This table reports calculated volume per atom, maximum zone-centre phonon frequency without LO shift and density of states near the Fermi level for 9 crystals that contain tellurium. The calculations used LDA in the unnamed plane-wave code. The column for mean atomic mass is derived from the formula and does not depend on the calculations.

| crystal | structure | volume per atom (Å³) | max. phonon at Γ, no LO shift (cm⁻¹) | DOS within 0.2 eV of the Fermi level (states/eV per atom) | mean atomic mass (u) |
|---|---|---|---|---|---|
| VTe2 | CdI2 type | 22.842 | 303.7 | 0.82 | 102 |
| NbTe | NiAs type | 20.535 | 215.7 | 0.74 | 110 |
| RhTe2 | CdI2 type | 22.854 | 202.6 | 0.52 | 119 |
| Ru2AsTe | Pmm2 | 17.245 | 278.1 | 0.49 | 101 |
| HfTe2 | CdI2 type | 27.639 | 185.3 | 0.31 | 145 |
| GaBiTeO2 | I4mm | 16.754 | 491.1 | 0.19 | 88 |
| CdPbTe2 | R-3m | 29.112 | 116.3 | 0.15 | 144 |
| TiSnTeO2 | Pmm2 | 19.076 | 796.7 | 0.09 | 65 |
| AlBiTeO2 | I4mm | 17.217 | 622.7 | 0.09 | 79 |

The volume per atom of CdPbTe2, 29.112 Å³, is the largest volume per atom in the set. At the other end lies GaBiTeO2, with 16.754 Å³. The data show a tendency for the volume per atom to be larger in crystals whose mean atomic mass is higher. The tendency does not hold for GaBiTeO2 relative to TiSnTeO2: with 88 u against 65 u, GaBiTeO2 has the higher mean atomic mass, but its volume per atom of 16.754 Å³ is smaller than that of TiSnTeO2, 19.076 Å³. Averaged over the 3 crystals that contain oxygen, the volume per atom is 17.682 Å³. For the remaining crystals, the mean is 23.371 Å³. VTe2 and Ru2AsTe have nearly the same mean atomic mass (102 u and 101 u), but their volume per atom differs clearly: 22.842 Å³ against 17.245 Å³.